This table collects calculated minimum direct gap and mean nearest-neighbour distance for 12 crystals of two elements. The method throughout is r2SCAN0, and the program is VASP 6.6.1. The mean atomic mass is not a result of the calculations. It follows directly from the chemical formula.

| crystal | mean atomic mass (u) | minimum direct gap (eV) | mean nearest-neighbour distance (Å) |
|---|---|---|---|
| BeO (rock salt) | 13 | 12.374 | 1.80 |
| MgO (rock salt) | 20 | 8.111 | 2.09 |
| Cu2O (Pn-3m) | 48 | 2.982 | 1.85 |
| GaP (zinc blende) | 50 | 3.951 | 2.35 |
| Cu2S (Pn-3m) | 53 | 3.604 | 2.14 |
| La2O3 (P-3m1) | 65 | 6.494 | 2.43 |
| Cu2Se (Pn-3m) | 69 | 3.844 | 2.25 |
| InP (zinc blende) | 73 | 2.453 | 2.54 |
| BaO (rock salt) | 77 | 4.215 | 2.76 |
| InAs (wurtzite) | 95 | 1.470 | 2.62 |
| GaSb (zinc blende) | 96 | 1.825 | 2.64 |
| PbS (rock salt) | 120 | 1.643 | 2.98 |

As a rule, crystals with a higher mean atomic mass also have a larger mean nearest-neighbour distance, though the tendency is not strict. Cu2O and MgO show an exception. The mean atomic mass is higher for Cu2O (48 u, against 20 u for MgO), yet the mean nearest-neighbour distance of Cu2O is smaller: 1.85 Å against 2.09 Å. The mean nearest-neighbour distance rises at every step along Cu2O 1.85 Å, Cu2S 2.14 Å, Cu2Se 2.25 Å. In this series one element is replaced by the next one down its group, and nothing else changes. Among these crystals the mean nearest-neighbour distance is largest for PbS and smallest for BeO, with values of 2.98 Å and 1.80 Å.